The table below lists 13 vanadium-doped crystals that contain selenium. For each crystal it gives the distance to the site's neighbours, substitution energy and change in volume per atom. All values were calculated with PBE+D3(BJ) in the unnamed plane-wave code.

```
crystal     crystal structure                                                               defect  mean distance to neighbours (Å)  substitution energy (eV)  change in volume (%)
Hf2TiSe6                P-3m1                                            V-doped, cell of 36 atoms                           2.5485                     1.679                 -0.60
WMoSe4                   C2/m                                            V-doped, cell of 24 atoms                           2.4813                     0.128                 -0.65
TaWSe3S                  P3m1                                            V-doped, cell of 24 atoms                           2.4595                     0.449                 -1.18
MoSeS                   P-6m2                                            V-doped, cell of 24 atoms                           2.3604                    -0.066                 -1.05
W2Mo2SeS7                  Cm                                            V-doped, cell of 24 atoms                           2.3547                    -0.159                 -1.22
W2Se3S                   P3m1                                            V-doped, cell of 24 atoms                           2.4244                    -0.288                 -0.83
ZrHf3Se3S5                 Cm                                            V-doped, cell of 24 atoms                           2.4733                     2.748                 -2.71
NbWTeSe3                 P3m1                                            V-doped, cell of 24 atoms                           2.6133                     0.274                 -1.06
TaSe2                P6_3/mmc                                            V-doped, cell of 24 atoms                           2.5396                     0.405                 -1.04
NbWSeS3                  P3m1                                            V-doped, cell of 24 atoms                           2.4356                     0.380                 -1.18
W2SeS3                   P3m1    V-doped, +1% biaxial strain in the (0001) plane, cell of 24 atoms                           2.3674                    -0.227                 -1.28
NbWSe4                  P-6m2                                            V-doped, cell of 24 atoms                           2.4995                    -0.207                 -0.47
WTeSe                  P6_3mc  V-doped, −1.5% biaxial strain in the (0001) plane, cell of 24 atoms                           2.5709                    -0.338                 -0.98
```

Which crystal has the highest substitution energy? The answer is V-doped ZrHf3Se3S5, with 2.748 eV. The lowest substitution energy is found for V-doped WTeSe, with -0.338 eV. The change in volume per atom and the substitution energy do not follow each other in any clear way. Knowing one does not tell you the other in this table. Let us compare averages. The 9 crystals that contain tungsten have a mean substitution energy of 0.001 eV. The rest have a mean substitution energy of 1.192 eV.

The defect energies are for atoms exchanged with the pure elements. All of the defects are neutral.